**Table of density of states near the Fermi level and net spin moment per atom for films that contain molybdenum**

Recorded below are the density of states near the Fermi level and net spin moment per atom of 8 films that contain molybdenum. Every value was calculated with r2SCAN using the unnamed plane-wave code. The crystal structures had been relaxed beforehand with PBE.

| crystal | crystal structure | film | DOS within 0.2 eV of the Fermi level (states/eV per atom) | net moment per atom (μB) |
|---|---|---|---|---|
| GaMo4S8(001) | F-43m | 14.7 Å | 0.2 | 0.073 |
| VW2MoSi8(100) | – | 9 Å, V at the surface | 0.4 | 0.187 |
| Ta3Mo2N5(11-20) | – | 7 Å, Mo at the surface | 0.3 | 0.195 |
| Nb2Ni5Mo3Si5(110) | – | 10 Å, Nb at the surface | 0.6 | 0.220 |
| NiMoSi(110) | half-Heusler | 9.9 Å | 0.8 | 0.386 |
| V2Ni5Mo3Si5(110) | – | 10 Å, V at the surface | 0.7 | 0.511 |
| FeMoAs2(100) | Pmn2_1 | 10.0 Å | 0.5 | 0.673 |
| Cr2Ni5Mo3Si5(110) | – | 10 Å, Cr at the surface | 0.8 | 0.678 |

On the whole, the density of states near the Fermi level is higher where the net spin moment per atom is larger. The tendency fails for FeMoAs2(100) relative to NiMoSi(110): the net spin moment per atom is larger for FeMoAs2(100) (0.673 μB, as against 0.386 μB), whereas the density of states near the Fermi level is lower (0.5 states/eV per atom, as against 0.8 states/eV per atom). Of the crystals in the table, Cr2Ni5Mo3Si5(110) has the largest net spin moment per atom, at 0.678 μB, and GaMo4S8(001) the smallest, at 0.073 μB. The net spin moment per atom hardly separates FeMoAs2(100) (0.673 μB) from Cr2Ni5Mo3Si5(110) (0.678 μB), yet the density of states near the Fermi level does, at 0.5 states/eV per atom and 0.8 states/eV per atom.